Using VASP at the rSCAN level, we obtain the density of states near the Fermi level and formation energy of 10 crystals that contain germanium, listed in the table.

\begin{tabular}{lrrr}
\hline
crystal & structure & DOS within 0.2 eV of the Fermi level (states/eV per atom) & formation energy (eV/atom) \\
\hline
PdWGe & P-62m & 0.62 & 0.15 \\
SiGe2Pb & P-4m2 & 0.06 & 0.22 \\
PdIrGe2 & Pmc2\_1 & 0.17 & -0.42 \\
Pt4GeSn & P-6m2 & 0.52 & -0.25 \\
RuMoGe2 & P2\_1 & 0.63 & -0.16 \\
SiGe & NiAs type & 0.34 & 0.48 \\
PdMoGe & P4/nmm & 0.62 & -0.08 \\
V3GeSnC3 & Pmm2 & 0.52 & 0.40 \\
WGe & WC type & 0.28 & 0.24 \\
PdPtGe2 & Pmc2\_1 & 0.25 & -0.45 \\
\hline
\end{tabular}

Comparing the formation energy with the density of states near the Fermi level, we see no consistent pattern. For the 4 crystals that contain palladium, the mean formation energy is -0.20 eV/atom, compared with 0.15 eV/atom for the rest.